Using PBEsol in VASP 6.6.1, I worked out the minimum optical phonon frequency, transverse speed of sound and heat capacity at 300 K for 7 crystals that contain palladium, and these calculated values make up the table below.

| crystal | structure | min. optical phonon at Γ (cm⁻¹) | transverse speed of sound (km/s) | isobaric heat capacity at 300 K (J/(K·mol of atoms)) |
|---|---|---|---|---|
| HfPdPb | half-Heusler | 127.7 | 2.052 | 24.45 |
| ScPdSi | Pnma | 79.3 | 3.102 | 23.64 |
| AuPdSn | I4/mmm | 54.8 | 1.506 | 25.38 |
| ZrPdSi | Pnma | 110.0 | 3.582 | 22.80 |
| K2PdBr4 | P4/mmm | 47.7 | 1.394 | 25.70 |
| TiPdSi | Pnma | 107.1 | 3.692 | 22.35 |
| Pd3Ir | Cu3Au type | 142.6 | 2.563 | 25.25 |

The data suggest that the heat capacity at 300 K tends to decrease as the transverse speed of sound increases, even if not every crystal follows this. Pd3Ir and HfPdPb are a case where the tendency fails, since Pd3Ir has the higher transverse speed of sound (2.563 km/s compared with 2.052 km/s) but a heat capacity at 300 K that is higher (25.25 J/(K·mol of atoms) compared with 24.45 J/(K·mol of atoms)).